This table holds calculated net spin moment per atom outside the frozen 4f shells and volume per atom for 10 crystals of space group Immm that contain iron, obtained with PBE in VASP. The mean atomic mass followed directly from the chemical formula.

| crystal | mean atomic mass (u) | net moment per atom, without frozen 4f (μB) | volume per atom (Å³) |
|---|---|---|---|
| Dy2LuFe4Ge4 | 92.2 | 0.000 | 17.1 |
| TmFeSi2 | 70.2 | 0.111 | 15.5 |
| DyGa4Fe6Au2 | 90.0 | 0.953 | 14.9 |
| ErIn6Fe6 | 91.6 | 0.979 | 17.4 |
| ErAl6Fe6 | 51.1 | 0.768 | 14.0 |
| ErGa6Fe6 | 70.8 | 0.838 | 14.2 |
| TmV2Fe10 | 63.8 | 1.274 | 12.8 |
| ErV2Fe10 | 63.7 | 1.275 | 12.8 |
| ErCr2Fe10 | 63.8 | 1.318 | 12.5 |
| Ho9Fe5Si8 | 90.4 | 0.000 | 18.6 |

In the series ErAl6Fe6 0.768 μB, ErGa6Fe6 0.838 μB, ErIn6Fe6 0.979 μB, where one element moved down its group, the net spin moment per atom outside the frozen 4f shells rose at each step. Where the net spin moment per atom outside the frozen 4f shells was larger, the volume per atom was usually smaller. One exception was ErIn6Fe6: its net spin moment per atom outside the frozen 4f shells was larger than that of ErAl6Fe6 (0.979 μB against 0.768 μB), yet its volume per atom was larger (17.4 Å³ against 14.0 Å³).